Below you will find 10 point defects in crystals that contain scandium. Their gap between filled and empty levels and outward shift of the neighbours were computed with PBE in VASP.

```
crystal    crystal structure                                             defect  gap between filled and empty levels (eV)  mean outward shift of neighbours (Å)
LaY2ScO6                  R3                 Y-on-La antisite, cell of 40 atoms                                       4.3                                 -0.10
Sc2AlGaO6                 R3  Al-on-Sc antisite (site 1 of 2), cell of 40 atoms                                       4.2                                 -0.12
ScAl2GaO6                 R3                Al-on-Sc antisite, cell of 40 atoms                                       4.1                                 -0.21
ScAlN2                   R3m                       Sc vacancy, cell of 27 atoms                                       0.7                                  0.12
Sc4AlN5                 C2/m  Al-on-Sc antisite (site 1 of 2), cell of 30 atoms                                       0.4                                 -0.07
ScInN2                  Amm2         In vacancy (site 3 of 3), cell of 23 atoms                                       0.0                                  0.11
Sc2GaN3                 Immm          N vacancy (site 2 of 2), cell of 29 atoms                                       0.0                                  0.06
ScGaN2                  R-3m                       Sc vacancy, cell of 27 atoms                                       0.0                                  0.12
CuScO2                  R-3m                       Cu vacancy, cell of 27 atoms                                       0.0                                  0.06
ScGaCu2O4              P-3m1                       Sc vacancy, cell of 31 atoms                                       0.0                                  0.17
```

Crystals that contain oxygen (5 of them) have a mean gap between filled and empty levels of 2.5 eV, whereas the other crystals average 0.2 eV. Crystals with a larger gap between filled and empty levels tend to have a smaller outward shift of the neighbours, though not in every case. Not every pair follows this. For the Sc vacancy in ScAlN2 the gap between filled and empty levels is 0.7 eV and the outward shift of the neighbours is 0.12 Å. For the N vacancy in Sc2GaN3 they are 0.0 eV and 0.06 Å. So the larger gap between filled and empty levels here comes with the larger outward shift of the neighbours.